We look at 8 single layers in this table. The columns hold the mean nearest-neighbour distance and energy above the bulk. Every value was calculated with the chgnet package using CHGNet 0.3.0+D3(BJ).

\begin{tabular}{lrr}
\hline
crystal & mean nearest-neighbour distance (Å) & energy above the bulk (J/m²) \\
\hline
CdI2 & 3.01 & 0.22 \\
CaCdBr4 & 2.82 & 0.17 \\
SnSe2 & 2.73 & 0.39 \\
SnS2 & 2.59 & 0.36 \\
YGaSe3 & 2.55 & 0.31 \\
WSe2 & 2.54 & 0.52 \\
SnO2 & 2.12 & 0.37 \\
Ta2Mo2O11 & 1.83 & 0.47 \\
\hline
\end{tabular}

In this set, WSe2 has the highest energy above the bulk: 0.52 J/m². CaCdBr4 lies at the other end, with 0.17 J/m². Now compare energy above the bulk and mean nearest-neighbour distance. Crystals with a higher energy above the bulk mostly have a smaller mean nearest-neighbour distance. This is a tendency, not a strict rule. The trend does not hold for every pair. Compare SnSe2 with YGaSe3. The energy above the bulk of SnSe2 is 0.39 J/m², that of YGaSe3 is 0.31 J/m². But the mean nearest-neighbour distance of SnSe2 is larger, at 2.73 Å against 2.55 Å.